Computed lattice parameter a and density for crystals with the rock-salt structure

With PBE in VASP 6.6.1, the lattice parameter a and density were calculated for 10 crystals with the rock-salt structure. The table collects the results.

```
crystal  a (Å)  density (g/cm³)
BaNd     7.228            4.953
BaS      6.457            4.179
BeSn     5.258            5.836
AlCl     6.090            1.836
CuI      5.741            6.683
InP      5.544            5.694
LaB      5.661            5.481
BeAs     4.832            4.939
LaH      5.269            6.372
BP       4.317            3.449
```

Sorting the entries by lattice parameter a does not put them in any recognisable order of density. Of all entries, CuI has the highest density (6.683 g/cm³) and AlCl the lowest (1.836 g/cm³).